Values of maximum gap near the Fermi level and maximum atomic spin moment for 12 chlorine-doped crystals. They were calculated in GPAW with PBE.

```
crystal    crystal structure                                                             defect  max. gap near the Fermi level (eV)  max. spin moment of an atom (μB)
BaTiH2Se2               Pmm2                                         Cl-doped, cell of 24 atoms                                 0.7                              0.26
FeS2                    Pnnm  Cl-doped, +2% biaxial strain in the (001) plane, cell of 24 atoms                                 0.3                              0.20
MgZnW2O8                  P2                                         Cl-doped, cell of 24 atoms                                 2.5                              0.61
ZrHf2TiO8                 Pm                                         Cl-doped, cell of 24 atoms                                 2.9                              0.10
Ti3VO8                    Pm                                         Cl-doped, cell of 24 atoms                                 2.3                              1.37
PbTiO3                  P4mm                                         Cl-doped, cell of 30 atoms                                 2.1                              0.23
GeSe2                  I-42d                                         Cl-doped, cell of 24 atoms                                 0.9                              0.08
KO                     P-62m                                         Cl-doped, cell of 36 atoms                                 2.5                              0.15
ZrO2                  P2_1/c                                         Cl-doped, cell of 24 atoms                                 3.4                              0.20
ZrP2O7                  Pa-3                                         Cl-doped, cell of 40 atoms                                 2.8                              0.23
Li2CdSnS4             Pmn2_1                                         Cl-doped, cell of 32 atoms                                 1.1                              0.19
Y2SiGeO7                  Cm                                         Cl-doped, cell of 33 atoms                                 2.7                              0.17
```

There is no clear link between maximum gap near the Fermi level and maximum atomic spin moment here. Maximum gap near the Fermi level ranges from 0.3 eV for Cl-doped FeS2 to 3.4 eV for Cl-doped ZrO2. Split the table by whether the crystals contain oxygen. The 8 that do have a mean maximum gap near the Fermi level of 2.6 eV. The others average 0.8 eV.